# Distance to the site's neighbours and change in volume per atom of iodine-doped crystals from calculation

The distance to the site's neighbours and change in volume per atom shown in the table for 11 iodine-doped crystals are not measured but computed, using PBE+D3(BJ) as implemented in GPAW 26.7.0.

```
crystal      crystal structure                                                             defect  mean distance to neighbours (Å)  change in volume (%)
Ga2SeS                    P3m1                                          I-doped, cell of 32 atoms                            2.824                   1.8
MnBi2Te4                  R-3m                                          I-doped, cell of 28 atoms                            3.004                   0.2
Ga2BiSbTe6                  P1                                          I-doped, cell of 30 atoms                            3.335                  −3.5
Al4TeSe2S                 P3m1                                          I-doped, cell of 32 atoms                            2.853                   1.3
Pt3Te2Se4                 P3m1                                          I-doped, cell of 36 atoms                            2.729                   2.0
Ga3InTe2Se2               P3m1                                          I-doped, cell of 32 atoms                            2.954                   0.4
BiSbTe3                   R-3m                                          I-doped, cell of 30 atoms                            3.221                   1.1
ZrTiSe2S2                 P3m1  I-doped, −3% biaxial strain in the (0001) plane, cell of 24 atoms                            2.896                   2.0
Sn4Se3S5                    Cm                                          I-doped, cell of 24 atoms                            3.033                   2.8
Mo2Se3S                   P3m1                                          I-doped, cell of 24 atoms                            2.768                   3.3
VMoSe2S2                 P-6m2                                          I-doped, cell of 24 atoms                            2.710                   4.4
```

On the whole, the change in volume per atom and the distance to the site's neighbours move in opposite directions: where the change in volume per atom is larger, the distance to the site's neighbours is mostly smaller, with some exceptions. I-doped Sn4Se3S5 and I-doped Al4TeSe2S run against this tendency. I-doped Sn4Se3S5 has the larger change in volume per atom (2.8 % against 1.3 %), while its distance to the site's neighbours of 3.033 Å is larger than the 2.853 Å of I-doped Al4TeSe2S. Of all the crystals in the table, I-doped Ga2BiSbTe6 has the largest distance to the site's neighbours, at 3.335 Å, whereas I-doped VMoSe2S2 has the smallest distance to the site's neighbours, at 2.710 Å. The 8 crystals that contain selenium have a mean distance to the site's neighbours of 2.846 Å, compared with 3.187 Å for the remaining ones.